This table contains Young's modulus, Poisson's ratio and minimum optical phonon frequency of 16 crystals of space group Cm that contain nitrogen. The values come from SevenNet-l3i5 calculations run in SevenNet 0.13.0.

| crystal | Young's modulus (GPa) | Poisson's ratio | min. optical phonon at Γ (cm⁻¹) |
|---|---|---|---|
| Ta3Nb4VN8 | 415.9 | 0.2725 | 105.67 |
| TaNb2CN2 | 401.1 | 0.2724 | 141.46 |
| CrMoN2 | 354.7 | 0.3014 | 76.45 |
| Hf3Nb4C3N4 | 316.8 | 0.2940 | 82.62 |
| Al4GaInN6 | 239.6 | 0.2748 | 110.91 |
| Sc3Al2InN6 | 233.1 | 0.2977 | 99.56 |
| AlGa4InN6 | 220.2 | 0.2786 | 129.73 |
| YAlGa4N6 | 182.2 | 0.3022 | 130.98 |
| ScAlGaN3 | 180.2 | 0.3152 | 128.31 |
| AlGa5AsN5 | 157.6 | 0.3013 | 74.89 |
| YScGa4N6 | 155.6 | 0.3270 | 122.02 |
| In5BN6 | 150.9 | 0.3145 | 84.30 |
| YScGaN3 | 124.6 | 0.3307 | 100.83 |
| Y4AlGaN6 | 101.7 | 0.3508 | 85.22 |
| Al3GaIn2As3N3 | 69.0 | 0.3595 | 70.05 |
| AlGa5SbN5 | 66.5 | 0.2911 | 55.44 |

Al3GaIn2As3N3 has the highest Poisson's ratio, at 0.3595. TaNb2CN2 has the lowest, at 0.2724. Young's modulus and Poisson's ratio tend to move in opposite directions here. Crystals with a higher Young's modulus mostly show a lower Poisson's ratio.

Compared with AlGa5SbN5, ScAlGaN3 has a higher Young's modulus (180.2 GPa against 66.5 GPa) but a higher Poisson's ratio (0.3152 against 0.2911), contrary to the tendency. A second exception is CrMoN2 against AlGa4InN6: the Young's modulus of CrMoN2 is higher (354.7 GPa against 220.2 GPa), yet its Poisson's ratio is higher (0.3014 against 0.2786). Separating the 3 crystals that contain niobium from the others gives mean Poisson's ratios of 0.2796 and 0.3111, respectively. Some of these crystals exist only on paper, and calculations of this kind cannot show whether all of them can be made.